The table lists minimum direct gap, density and mean nearest-neighbour distance for 12 crystals of four elements. All values were calculated with PBE0+SOC in the unnamed code.

```
crystal     structure  minimum direct gap (eV)  density (g/cm³)  mean nearest-neighbour distance (Å)
Mg2Zn3SeS4      I-4m2                    4.088             3.47                                 2.40
Zn3Be2SeS4      I-4m2                    4.502             3.86                                 2.25
AlGaIn2P4         R3m                    2.422             4.08                                 2.41
Zn3Cd2SeS4      I-4m2                    2.861             4.62                                 2.43
AlGaIn2As4        R3m                    1.272             5.08                                 2.50
ZrTiZn2O6          R3                    5.788             5.57                                 1.96
TiZn2GeO6          R3                    5.561             5.88                                 1.89
Zn3Hg2SeS4      I-4m2                    1.854             5.90                                 2.43
AlGaIn2N4         R3m                    2.296             6.06                                 1.97
TiZn2SnO6          R3                    5.492             6.11                                 1.95
HfTiZn2O6          R3                    5.778             6.94                                 1.96
TiZn2PbO6          R3                    4.264             7.18                                 1.96
```

Sorted by mean nearest-neighbour distance, the crystals show a mostly falling minimum direct gap. A crystal with a larger mean nearest-neighbour distance usually has a smaller minimum direct gap. Mg2Zn3SeS4 does not follow this. Its mean nearest-neighbour distance is larger than that of AlGaIn2N4, 2.40 Å against 1.97 Å. Yet its minimum direct gap is larger: 4.088 eV against 2.296 eV. Going down the group, the minimum direct gap falls steadily: TiZn2GeO6 5.561 eV, TiZn2SnO6 5.492 eV, TiZn2PbO6 4.264 eV. For AlGaIn2N4 and TiZn2PbO6, the mean nearest-neighbour distance is close: 1.97 Å and 1.96 Å. The minimum direct gap, however, is 2.296 eV for AlGaIn2N4 and 4.264 eV for TiZn2PbO6. Of the crystals in the table, 5 contain oxygen. Mean minimum direct gap of this group: 5.377 eV. Mean minimum direct gap of the others: 2.756 eV.